### Density and mean nearest-neighbour distance of crystals of space group R-3m

The table lists the density and mean nearest-neighbour distance of 8 crystals of space group R-3m, calculated with PBEsol in GPAW. Mean atomic masses are obtained from the formulas, independently of any calculation.

| crystal | density (g/cm³) | mean atomic mass (u) | mean nearest-neighbour distance (Å) |
|---|---|---|---|
| NbW | 13.56 | 138 | 2.79 |
| AlCu4 | 7.69 | 56 | 2.53 |
| InCuO2 | 6.40 | 53 | 1.92 |
| Ge2TeS | 5.73 | 76 | 2.76 |
| As3P | 5.40 | 64 | 2.41 |
| K3Ag3As2 | 4.60 | 74 | 2.87 |
| BaSiF6 | 4.43 | 35 | 1.85 |
| MgGeP2 | 3.76 | 40 | 2.56 |

- A larger mean nearest-neighbour distance generally goes with a higher mean atomic mass.
- An exception: MgGeP2, with a larger mean nearest-neighbour distance than As3P (2.56 Å against 2.41 Å), has a mean atomic mass of 40 u, which is lower than the 64 u of As3P.
- NbW and Ge2TeS have nearly the same mean nearest-neighbour distance (2.79 Å and 2.76 Å) but clearly different values of mean atomic mass (138 u and 76 u).